Density, Fermi velocity and mean nearest-neighbour distance of crystals that contain cadmium

This record gives calculated density, Fermi velocity and mean nearest-neighbour distance for 6 crystals that contain cadmium. The calculations were run in SIESTA 5.4.2 with PW91.

| crystal | structure | density (g/cm³) | mean Fermi velocity (×10⁵ m/s) | mean nearest-neighbour distance (Å) |
|---|---|---|---|---|
| ZnCdPt2 | P4/mmm | 14.7 | 10.72 | 2.72 |
| MgCdAuSn | F-43m | 8.6 | 10.57 | 3.05 |
| CdPtAs2 | R3m | 7.5 | 5.71 | 2.48 |
| CdSe | rock salt | 6.7 | 4.02 | 2.87 |
| ZnCdAsCl | P-6m2 | 4.6 | 3.95 | 2.69 |
| NaCd | Pmmn | 4.4 | 8.93 | 3.18 |

ZnCdPt2 came out with the highest Fermi velocity, 10.72 ×10⁵ m/s. At the other end, ZnCdAsCl gave 3.95 ×10⁵ m/s. A higher density mostly went together with a higher Fermi velocity. The trend did not hold for CdSe compared with NaCd. Although CdSe had the higher density (6.7 g/cm³ versus 4.4 g/cm³), its Fermi velocity (4.02 ×10⁵ m/s) was lower than that of NaCd (8.93 ×10⁵ m/s).